### Table of Debye temperature, elastic constant C44 and elastic constant C12 for crystals that contain lanthanum

For 9 crystals that contain lanthanum, the Debye temperature, elastic constant C44 and elastic constant C12 were calculated with PET-OMat-S, using UPET. The table collects the results.

```json
[
  {"crystal": "LaTiGa4", "structure": "P6/mmm", "elastic Debye temperature (K)": 294.65, "C44 (GPa)": 68, "C12 (GPa)": 58.6},
  {"crystal": "La2In8Co", "structure": "P4/mmm", "elastic Debye temperature (K)": 228.33, "C44 (GPa)": 29, "C12 (GPa)": 32.7},
  {"crystal": "La2AlCoO6", "structure": "P4/mmm", "elastic Debye temperature (K)": 599.74, "C44 (GPa)": 114, "C12 (GPa)": 101.3},
  {"crystal": "NaLaSbI", "structure": "P4/mmm", "elastic Debye temperature (K)": 193.35, "C44 (GPa)": 10, "C12 (GPa)": 37.6},
  {"crystal": "LaMg", "structure": "CsCl type", "elastic Debye temperature (K)": 195.36, "C44 (GPa)": 32, "C12 (GPa)": 29.6},
  {"crystal": "LaYCo6Sn4", "structure": "P6/mmm", "elastic Debye temperature (K)": 366.13, "C44 (GPa)": 66, "C12 (GPa)": 57.9},
  {"crystal": "LaHfTaO6", "structure": "P312", "elastic Debye temperature (K)": 370.88, "C44 (GPa)": 52, "C12 (GPa)": 130.3},
  {"crystal": "LaScAl2O6", "structure": "P-3m1", "elastic Debye temperature (K)": 557.28, "C44 (GPa)": 114, "C12 (GPa)": 115.3},
  {"crystal": "Li2LaPb", "structure": "Heusler", "elastic Debye temperature (K)": 225.33, "C44 (GPa)": 21, "C12 (GPa)": 16.3}
]
```

In general, the Debye temperature is higher where the elastic constant C44 is higher, though not in every case. Compare LaTiGa4 with LaHfTaO6: a higher elastic constant C44 for LaTiGa4 (68 GPa against 52 GPa) comes with a lower Debye temperature (294.65 K against 370.88 K). The Debye temperature ranges from 193.35 K for NaLaSbI to 599.74 K for La2AlCoO6.